### Mean nearest-neighbour distance and work function for a set of films with (100) faces that contain silicon

For each of 10 films with (100) faces that contain silicon, the table shows the mean nearest-neighbour distance and work function. These figures were computed with PBE, using Quantum ESPRESSO.

```json
[
  {"crystal": "NbReSi4(100)", "crystal structure": "C2/m", "film": "7.9 Å", "mean nearest-neighbour distance (Å)": 2.54, "work function (eV)": 4.84},
  {"crystal": "NbW2Si6(100)", "crystal structure": "C2/m", "film": "11.9 Å", "mean nearest-neighbour distance (Å)": 2.53, "work function (eV)": 4.83},
  {"crystal": "PdSi(100)", "crystal structure": "Pnma", "film": "8.4 Å", "mean nearest-neighbour distance (Å)": 2.43, "work function (eV)": 4.80},
  {"crystal": "CoRuSi2(100)", "crystal structure": "P2_1", "film": "4.6 Å", "mean nearest-neighbour distance (Å)": 2.33, "work function (eV)": 4.59},
  {"crystal": "Ru2SiGe(100)", "crystal structure": "P2_1", "film": "4.8 Å", "mean nearest-neighbour distance (Å)": 2.43, "work function (eV)": 4.53},
  {"crystal": "ScZr3Si4(100)", "crystal structure": "Imm2", "film": "7.6 Å", "mean nearest-neighbour distance (Å)": 2.57, "work function (eV)": 3.95},
  {"crystal": "LaPd2Si2(100)", "crystal structure": "I4/mmm", "film": "8.6 Å", "mean nearest-neighbour distance (Å)": 2.58, "work function (eV)": 3.94},
  {"crystal": "Zr2Si3Ge(100)", "crystal structure": "C2", "film": "9.0 Å", "mean nearest-neighbour distance (Å)": 2.62, "work function (eV)": 3.93},
  {"crystal": "TiSi(100)", "crystal structure": "Cmmm", "film": "3.7 Å", "mean nearest-neighbour distance (Å)": 2.68, "work function (eV)": 3.72},
  {"crystal": "LaScSi(100)", "crystal structure": "I4/mmm", "film": "8.7 Å", "mean nearest-neighbour distance (Å)": 2.89, "work function (eV)": 2.97}
]
```

The work function ranges from 2.97 eV for LaScSi(100) to 4.84 eV for NbReSi4(100). The mean nearest-neighbour distance mostly runs against the work function. A larger work function usually comes with a smaller mean nearest-neighbour distance. NbReSi4(100) and CoRuSi2(100) go against this. Although NbReSi4(100) has the larger work function of the two (4.84 eV and 4.59 eV), its mean nearest-neighbour distance of 2.54 Å is larger than the 2.33 Å of CoRuSi2(100).